# Calculated degree of spin polarisation near the Fermi level and maximum atomic spin moment of crystals of four elements

The table lists degree of spin polarisation near the Fermi level and maximum atomic spin moment for 18 crystals of four elements, calculated with r2SCAN in the unnamed plane-wave code. The calculations used structures previously relaxed with PBEsol. The mean atomic mass is not a calculated result. It follows from the chemical formula.

| crystal | mean atomic mass (u) | degree of spin polarisation (%) | max. spin moment of an atom (μB) |
|---|---|---|---|
| Ba2FeHgS4 (P4/mmm) | 82 | 79 | 2.927 |
| EuAlPtGe2 (Imm2) | 104 | 34 | 6.739 |
| Sr2Mn2ZnSb3 (I4mm) | 89 | 10 | 3.736 |
| Y2MnIrPb2 (P-4m2) | 140 | 68 | 4.016 |
| Y2MnCoPb2 (P-4m2) | 118 | 50 | 3.816 |
| Y2TiCoO6 (Fm-3m) | 38 | 85 | 0.804 |
| Y2MnNiPb2 (P-4m2) | 118 | 2 | 3.970 |
| Gd2TiCoO6 (Fm-3m) | 52 | 13 | 6.877 |
| Pr2TiCdO6 (Fm-3m) | 54 | 98 | 2.045 |
| Pr2TiNiO6 (Fm-3m) | 48 | 100 | 2.032 |
| EuAlGa2Pt (Imm2) | 103 | 31 | 6.721 |
| Nd2GaAu2Bi (P-6m2) | 160 | 76 | 3.392 |
| Sr2Mn2ZnBi3 (I4mm) | 122 | 6 | 3.839 |
| EuZn2AlPt (Imm2) | 101 | 25 | 6.731 |
| Pr2TiMnO6 (Fm-3m) | 48 | 77 | 2.236 |
| CdCu2SnO4 (P-3m1) | 53 | 77 | 0.190 |
| Sr2Mn2ZnAs3 (I4mm) | 72 | 13 | 3.300 |
| Sr2Mn2ZnSn3 (I4mm) | 88 | 22 | 3.705 |

The table shows a tendency for the degree of spin polarisation near the Fermi level to be lower in crystals whose maximum atomic spin moment is larger. Against the trend, Y2MnIrPb2, although its maximum atomic spin moment (4.016 μB) is larger than that of Sr2Mn2ZnAs3 (3.300 μB), has a degree of spin polarisation near the Fermi level of 68 %, which is higher than the 13 % of Sr2Mn2ZnAs3. For Y2MnIrPb2 and Y2MnNiPb2, the maximum atomic spin moment is 4.016 μB and 3.970 μB respectively, nearly the same, whereas the degree of spin polarisation near the Fermi level is 68 % and 2 %. These results do not indicate whether every crystal listed can be made. Some of them exist only on paper.